Point defects in crystals that contain selenium: maximum shift of a host atom and gap between filled and empty levels

This entry collects maximum shift of a host atom and gap between filled and empty levels of 11 point defects in crystals that contain selenium. We calculated everything with PBEsol, using VASP 6.6.1.

```
crystal      crystal structure                                                                  defect  max. shift of a host atom (Å)  gap between filled and empty levels (eV)
MnSe                 rock salt                                       Se interstitial, cell of 29 atoms                            1.6                                       0.0
Zn4CdSe4S                  R3m                                       Se interstitial, cell of 31 atoms                            1.2                                       0.9
Cd3SeS2                   P3m1                                        S interstitial, cell of 37 atoms                            1.1                                       0.5
SnSeS                     Imma                                     Sn-on-Se antisite, cell of 24 atoms                            0.5                                       0.0
SnSe                 rock salt                                        O interstitial, cell of 33 atoms                            0.3                                       0.0
Zr2Sn2Se3S5                 Cm              Se-on-Sn antisite (next to 5 S and 1 Se), cell of 24 atoms                            0.2                                       0.0
SnPbSeS                    R3m                                      Pb-on-S antisite, cell of 28 atoms                            0.1                                       0.0
CdPb3Se3S                  R3m                                     Pb-on-Cd antisite, cell of 32 atoms                            0.1                                       0.1
Hg4TeSeS2                P-4m2                                     Se-on-Te antisite, cell of 32 atoms                            0.1                                       0.0
TlBiSe2                   R-3m  Tl vacancy, +1.2% biaxial strain in the (0001) plane, cell of 27 atoms                            0.1                                       0.0
Sn3Se2S4                     –                 Se-on-S antisite (site 3 of 4), sheet, cell of 27 atoms                            0.0                                       1.0
```

Of all crystals in the table, the Se interstitial in MnSe has the largest maximum shift of a host atom (1.6 Å) and the Se-on-S antisite in Sn3Se2S4 the smallest maximum shift of a host atom (0.0 Å). Knowing the gap between filled and empty levels here doesn't tell you much about the maximum shift of a host atom.